I run PBE+D3(BJ) calculations in CP2K 2026.2 for 7 films with (10-10) faces, and the table shows the resulting minimum direct gap, surface energy, mean nearest-neighbour distance and ionisation energy.

| crystal | crystal structure | film | minimum direct gap (eV) | surface energy (J/m²) | mean nearest-neighbour distance (Å) | ionisation energy (eV) |
|---|---|---|---|---|---|---|
| Al2GaB3P3N3(10-10) | P31m | 14.3 Å | 1.418 | 1.703 | 1.737 | 5.0 |
| AlGa2In3As3P3(10-10) | P31m | 6.2 Å | 1.263 | 0.663 | 2.447 | 5.2 |
| CdSe(10-10) | wurtzite | 7.5 Å | 1.402 | 0.396 | 2.608 | 5.7 |
| CdS(10-10) | wurtzite | 3.6 Å | 2.050 | 0.430 | 2.485 | 5.8 |
| ZnO(10-10) | wurtzite | 11.2 Å | 0.931 | 1.145 | 1.940 | 5.8 |
| SnO2(10-10) | P3_121 | 7.6 Å | 1.127 | 0.970 | 1.998 | 6.9 |
| LiCl(10-10) | wurtzite | 3.4 Å | 6.125 | 0.320 | 2.272 | 7.9 |

The mean nearest-neighbour distance is largest for CdSe(10-10), at 2.608 Å, and smallest for Al2GaB3P3N3(10-10), at 1.737 Å. Crystals with a higher surface energy mostly have a smaller mean nearest-neighbour distance, though not without exception. Against this tendency, CdS(10-10) has a higher surface energy than LiCl(10-10) (0.430 J/m² against 0.320 J/m²) and yet a larger mean nearest-neighbour distance (2.485 Å against 2.272 Å).